**Calculated values of effective electron mass and minimum optical phonon frequency for crystals of space group Fm-3m**

The table reports effective electron mass and minimum optical phonon frequency for 14 crystals of space group Fm-3m. These values were not measured but calculated, with LDA in VASP.

| crystal | electron mass (mₑ) | min. optical phonon at Γ (cm⁻¹) |
|---|---|---|
| SrHf2PbO6 | 0.4 | -182.08 |
| Cs2RbBiF6 | 1.0 | -99.00 |
| Cs2RbYF6 | 0.4 | -90.39 |
| SrTi2PbO6 | 0.6 | -89.61 |
| Cs2TlBiF6 | 0.4 | -89.40 |
| Cs2InBiF6 | 0.4 | -80.62 |
| Tl2TeCl6 | 0.4 | -45.11 |
| Zn6SnO8 | 0.2 | 64.04 |
| Cs2NaYF6 | 0.4 | 74.31 |
| Li6CdCl8 | 0.4 | 78.93 |
| MnZn6O8 | 2.3 | 82.39 |
| Na3Sb | 0.1 | 92.14 |
| CaLi6Cl8 | 1.2 | 102.03 |
| Li3Sb | 0.4 | 182.93 |

The effective electron mass and the minimum optical phonon frequency do not appear to be related in any systematic way here. The highest minimum optical phonon frequency in the table is found for Li3Sb (182.93 cm⁻¹), and the lowest minimum optical phonon frequency for SrHf2PbO6 (-182.08 cm⁻¹). A mean minimum optical phonon frequency of 121.30 cm⁻¹ is obtained for the 3 crystals that contain lithium, and one of -33.03 cm⁻¹ for the rest.

In the table, negative phonon frequencies denote imaginary frequencies, which indicate that the structure is not stable in this form.